### Maximum zone-centre phonon frequency without LO shift, minimum optical phonon frequency and mean nearest-neighbour distance in crystals of space group Imm2, calculated values

We tabulate the maximum zone-centre phonon frequency without LO shift, minimum optical phonon frequency and mean nearest-neighbour distance for 13 crystals of space group Imm2. Every entry was calculated. The method is PET-OMAD-S, and the program is UPET.

| crystal | max. phonon at Γ, no LO shift (cm⁻¹) | min. optical phonon at Γ (cm⁻¹) | mean nearest-neighbour distance (Å) |
|---|---|---|---|
| NaLiC2 | 1870.83 | 148.15 | 1.820 |
| TiVW2N2 | 675.29 | 128.23 | 2.026 |
| Hf2NbCN2 | 641.12 | 126.99 | 2.220 |
| Al2AsP | 283.25 | 100.23 | 2.563 |
| SiGe5 | 379.06 | 77.36 | 2.417 |
| In5P3N2 | 489.99 | 51.73 | 2.313 |
| Si4Ge3Sn3 | 360.61 | 49.08 | 2.481 |
| MgCd2Se2S | 329.50 | 40.76 | 2.521 |
| Mg2PbTe2Se | 263.63 | 29.83 | 2.751 |
| NbAs2PI2 | 330.23 | 27.88 | 2.557 |
| CsRbGeI5Br | 180.49 | 11.39 | 2.963 |
| La2AlPtPb2 | 315.63 | −76.53 | 2.871 |
| Ta2Nb2VN5 | 631.02 | −136.05 | 2.123 |

The maximum zone-centre phonon frequency without LO shift mostly falls as the mean nearest-neighbour distance grows. A few crystals may break this pattern. An exception: Hf2NbCN2 has a mean nearest-neighbour distance of 2.220 Å, above the 2.123 Å of Ta2Nb2VN5. Its maximum zone-centre phonon frequency without LO shift, 641.12 cm⁻¹, is higher than the 631.02 cm⁻¹ of Ta2Nb2VN5. The largest mean nearest-neighbour distance belongs to CsRbGeI5Br, with 2.963 Å. The smallest belongs to NaLiC2, with 1.820 Å.

Negative entries in the phonon table are imaginary frequencies. Such a frequency shows that the crystal is not stable in the given structure.